### Maximum gap near the Fermi level and substitution energy in a set of bromine-doped crystals

The table below lists the maximum gap near the Fermi level and substitution energy of 11 bromine-doped crystals, all calculated with PBEsol in VASP 6.6.1.

| crystal | crystal structure | defect | max. gap near the Fermi level (eV) | substitution energy (eV) |
|---|---|---|---|---|
| ZnTe | wurtzite | Br-doped, cell of 36 atoms | 1.1 | 0.7 |
| Cs2TiCl6 | Fm-3m | Br-doped, cell of 36 atoms | 2.0 | 0.4 |
| MgZnSe2 | P3m1 | Br-doped, −0.8% biaxial strain in the (0001) plane, cell of 36 atoms | 1.6 | 1.2 |
| Sb4Te3S3 | – | Br-doped, sheet, cell of 20 atoms | 0.7 | −0.2 |
| Li3PO4 | Pmn2_1 | Br-doped, cell of 32 atoms | 2.7 | 6.2 |
| VZn2AsO7 | Cm | Br-doped, cell of 33 atoms | 1.9 | 3.0 |
| Zn6SeS5 | P3m1 | Br-doped, cell of 48 atoms | 1.5 | 1.9 |
| CdS | wurtzite | Br-doped, cell of 48 atoms | 1.1 | 0.7 |
| NaLaZr2O6 | Imm2 | Br-doped, cell of 30 atoms | 3.5 | 4.7 |
| MnCdTe2 | Cm | Br-doped, cell of 32 atoms | 0.9 | 0.3 |
| Sn2SeS3 | R-3m | Br-doped, cell of 24 atoms | 0.7 | −0.4 |

On average, the maximum gap near the Fermi level is 2.7 eV for the 3 crystals that contain oxygen and 1.2 eV for the rest. Crystals with a larger maximum gap near the Fermi level mostly also have a higher substitution energy. One case that goes against this is Br-doped Cs2TiCl6 compared with Br-doped Zn6SeS5. With a maximum gap near the Fermi level of 2.0 eV against 1.5 eV, Br-doped Cs2TiCl6 has the larger maximum gap near the Fermi level, but its substitution energy of 0.4 eV is lower than the 1.9 eV of Br-doped Zn6SeS5. The defects are neutral, and their energies refer to atoms exchanged with the pure elements.